For 10 point defects in crystals that contain selenium, the table gives gap between filled and empty levels and maximum shift of a host atom. Everything in it was computed with PBEsol in VASP.

| crystal | crystal structure | defect | gap between filled and empty levels (eV) | max. shift of a host atom (Å) |
|---|---|---|---|---|
| CdHgTeSe | P3m1 | Se vacancy, cell of 35 atoms | 0.1 | 1.82 |
| Al2GaInSe6 | Pm | Se vacancy (site 2 of 6), cell of 29 atoms | 1.0 | 0.61 |
| InAgSe2 | I-42d | Ag-on-Se antisite, cell of 32 atoms | 0.0 | 0.54 |
| MgZnSe2 | P3m1 | Se vacancy (site 4 of 6), cell of 35 atoms | 1.3 | 0.37 |
| Al2TeSe | – | Se vacancy, sheet, cell of 35 atoms | 0.9 | 0.33 |
| Sn3Pb5Se8 | P2/m | Se-on-Pb antisite (site 3 of 3), cell of 32 atoms | 0.0 | 0.19 |
| MgSe | zinc blende | Se-on-Mg antisite, cell of 32 atoms | 1.5 | 0.17 |
| TlBiSe2 | R-3m | Tl-on-Se antisite, +1.2% biaxial strain in the (0001) plane, cell of 28 atoms | 0.0 | 0.14 |
| Sb2Se3 | – | Sb-on-Se antisite (3-fold site), sheet, cell of 35 atoms | 0.0 | 0.10 |
| Cd2SeS | P3m1 | Se-on-S antisite (site 1 of 2), cell of 32 atoms | 0.6 | 0.09 |

I don't see any clear relation between the gap between filled and empty levels and the maximum shift of a host atom in this table. At the top end for maximum shift of a host atom is the Se vacancy in CdHgTeSe with 1.82 Å. At the bottom is the Se-on-S antisite in Cd2SeS with 0.09 Å.